# Distance to the site's neighbours and substitution energy of point defects in crystals that contain sulfur

We report the distance to the site's neighbours and substitution energy of 12 point defects in crystals that contain sulfur, calculated at the MACE-MPA-0+D3(BJ) level with MACE.

| crystal | crystal structure | defect | mean distance to neighbours (Å) | substitution energy (eV) |
|---|---|---|---|---|
| Al2SeS | R3m | P-doped, cell of 32 atoms | 2.3228 | 1.58 |
| Cd2SeSO8 | Pm | Ag-doped, cell of 24 atoms | 2.3425 | 3.07 |
| MoS2 | – | W-doped, sheet, cell of 36 atoms | 2.4108 | 0.02 |
| W3MoS8 | P-6m2 | P-doped, cell of 36 atoms | 2.4147 | 1.56 |
| Ga2SeS | R3m | As-doped, cell of 32 atoms | 2.4270 | 1.65 |
| Al4TeSeS2 | P3m1 | Zn-doped, cell of 32 atoms | 2.4331 | 0.61 |
| Cd5TeSeS3 | R3m | As-doped, cell of 40 atoms | 2.5734 | 0.81 |
| GeSnS4 | P3m1 | In-doped, cell of 24 atoms | 2.5865 | 0.52 |
| WS2 | P6_3/mmc | Y-doped, cell of 24 atoms | 2.5941 | 0.49 |
| HfSeS | P-3m1 | Sn-doped, cell of 36 atoms | 2.7022 | 3.56 |
| WSeS | – | I-doped, sheet, cell of 36 atoms | 2.7320 | 0.95 |
| HfS2 | CdI2 type | I-doped, −3% biaxial strain in the (0001) plane, cell of 27 atoms | 2.9068 | 0.53 |

No clear trend links the substitution energy to the distance to the site's neighbours within this table. At the two ends of the distance to the site's neighbours range sit I-doped HfS2, with 2.9068 Å, and P-doped Al2SeS, with 2.3228 Å. Energies are given for neutral defects, where atoms are exchanged with the pure elements.